# Calculated density of states near the Fermi level, distance to the site's neighbours and change in volume per atom of point defects in crystals that contain platinum

The table lists 10 point defects in crystals that contain platinum with their density of states near the Fermi level, distance to the site's neighbours and change in volume per atom. All values were calculated with PBEsol in the unnamed code.

```
crystal     crystal structure                      defect  DOS within 0.4 eV of the Fermi level (states/eV per atom)  mean distance to neighbours (Å)  change in volume (%)
CoPtO2                   R-3m   P-doped, cell of 28 atoms                                                       0.58                             2.05                   3.3
CoPtSiGe               Pmc2_1  Ga-doped, cell of 32 atoms                                                       0.30                             2.63                   1.9
Al3Pt2                  P-3m1  Pb-doped, cell of 45 atoms                                                       0.19                             2.93                   1.6
BaPtSi3                  I4mm  Au-doped, cell of 25 atoms                                                       0.32                             2.56                   0.9
ThLaPt4Si4               Cmmm  Al-doped, cell of 30 atoms                                                       0.51                             2.53                   0.5
Ti3PtSi4                   Pm   W-doped, cell of 32 atoms                                                       0.61                             2.59                  -0.3
Pt5Rh3                 I4/mmm  Zn-doped, cell of 32 atoms                                                       1.47                             2.71                  -0.4
Pt3Rh              Cu3Au type                    16.7% Pd                                                       1.58                             2.74                  -0.5
Pt                        fcc  Si-doped, cell of 27 atoms                                                       1.32                             2.72                  -0.6
Co13Pt3                 P-6m2  Fe-doped, cell of 48 atoms                                                       1.03                             2.51                  -0.8
```

The density of states near the Fermi level is highest for Pt3Rh with 16.7% Pd (1.58 states/eV per atom) and lowest for Pb-doped Al3Pt2 (0.19 states/eV per atom). The table shows a trend. When the change in volume per atom is larger, the density of states near the Fermi level is mostly lower. Compare P-doped CoPtO2 and Pb-doped Al3Pt2: change in volume per atom 3.3 % and 1.6 %, density of states near the Fermi level 0.58 states/eV per atom and 0.19 states/eV per atom. Here the crystal with the larger change in volume per atom has the higher density of states near the Fermi level, against the trend.